Listed here are 13 crystals of space group P4/nmm together with their longitudinal speed of sound, bulk modulus, transverse speed of sound and formation energy. All values were obtained from PET-OMAD-S calculations carried out in UPET.

```
crystal,longitudinal speed of sound (km/s),bulk modulus (GPa),transverse speed of sound (km/s),formation energy (eV/atom)
ScInN2,7.12,183,4.14,-0.94
CuIr,4.99,239,2.79,0.05
TaNbN,5.41,233,2.79,-0.86
NaZnP,4.78,46,2.74,-0.41
HfGeSe,4.53,113,2.61,-1.03
ZrAg,4.46,110,2.30,-0.15
NaZnAs,3.93,40,2.24,-0.40
TaMo,4.69,216,2.22,-0.12
CuW,4.59,215,2.21,0.30
TiAg,4.44,111,2.03,-0.07
NaLiTe,3.47,24,2.02,-0.99
KLiTe,3.28,20,1.91,-1.08
KMgBi,2.82,20,1.65,-0.50
```

In most cases, a crystal with a higher transverse speed of sound than another also has the higher longitudinal speed of sound of the two. The tendency does not hold for HfGeSe and TaMo: HfGeSe has the higher transverse speed of sound of the two, 2.61 km/s against 2.22 km/s, but its longitudinal speed of sound, 4.53 km/s, is lower than that of TaMo, 4.69 km/s.

Similarly, ZrAg has a higher transverse speed of sound than CuW (2.30 km/s and 2.21 km/s, respectively), whereas its longitudinal speed of sound is lower, at 4.46 km/s against 4.59 km/s for CuW. Of the crystals listed, ScInN2 has the highest longitudinal speed of sound, at 7.12 km/s, and KMgBi has the lowest, at 2.82 km/s.